Here are 11 crystals that contain yttrium, each with its formation energy and minimum direct gap. The numbers come from calculations with LDA, run in VASP. A calculation does not prove that a crystal can be made. Some of the crystals here exist only on paper.

| crystal | structure | formation energy (eV/atom) | minimum direct gap (eV) |
|---|---|---|---|
| Y2HfSiO7 | Cm | -3.7304 | 4.7 |
| LaYAl2O6 | Imm2 | -3.7712 | 4.1 |
| YTaSi2O8 | I-4m2 | -3.3855 | 3.7 |
| Y2ScAlO6 | P-6m2 | -3.8117 | 3.1 |
| YTaO4 | I-4m2 | -3.5702 | 3.0 |
| YAlN2 | P3m1 | -1.5341 | 2.6 |
| LaYO3 | P-6m2 | -3.6161 | 2.0 |
| YScInN3 | P3m1 | -1.4450 | 1.9 |
| YScN2 | P3m1 | -1.9835 | 1.8 |
| Y6AlInN8 | C2/m | -1.6989 | 0.8 |
| Y6ScInN8 | C2/m | -1.8435 | 0.6 |

Crystals with a larger minimum direct gap tend to have a lower formation energy. YAlN2 and YScN2 go against this tendency. YAlN2 has the larger minimum direct gap, 2.6 eV against 1.8 eV. Yet its formation energy is higher, -1.5341 eV/atom against -1.9835 eV/atom.